### Band gap and electron affinity of films that contain arsenic

We calculated the band gap and electron affinity of 6 films that contain arsenic with PBE+D3(BJ), using SIESTA 5.4.2. The results are summarized in the table. These calculations start from structures that had already been relaxed with r2SCAN.

\begin{tabular}{lrrrr}
\hline
crystal & crystal structure & film & band gap (eV) & electron affinity (eV) \\
\hline
CaAgAs(11-20) & P6\_3/mmc & 4.4 Å & 0.667 & 3.06 \\
In3AsP2(11-20) & P3m1 & 8.5 Å & 1.298 & 3.70 \\
GaAlAs2(11-20) & R3m & 8.1 Å & 1.162 & 3.90 \\
In5Sb2AsP2(010) & Cm & 6.5 Å & 0.491 & 4.28 \\
Ga6Sb2AsP3(100) & C2 & 6.1 Å & 0.507 & 4.53 \\
Al2AsP(11-20) & R3m & 5.9 Å & 0.338 & 4.90 \\
\hline
\end{tabular}

The band gap ranges from 0.338 eV for Al2AsP(11-20) to 1.298 eV for In3AsP2(11-20). Crystals with a larger band gap tend to have a smaller electron affinity. The trend does not hold for In3AsP2(11-20) and CaAgAs(11-20). Although In3AsP2(11-20) has a larger band gap (1.298 eV versus 0.667 eV), its electron affinity is larger, at 3.70 eV compared with 3.06 eV.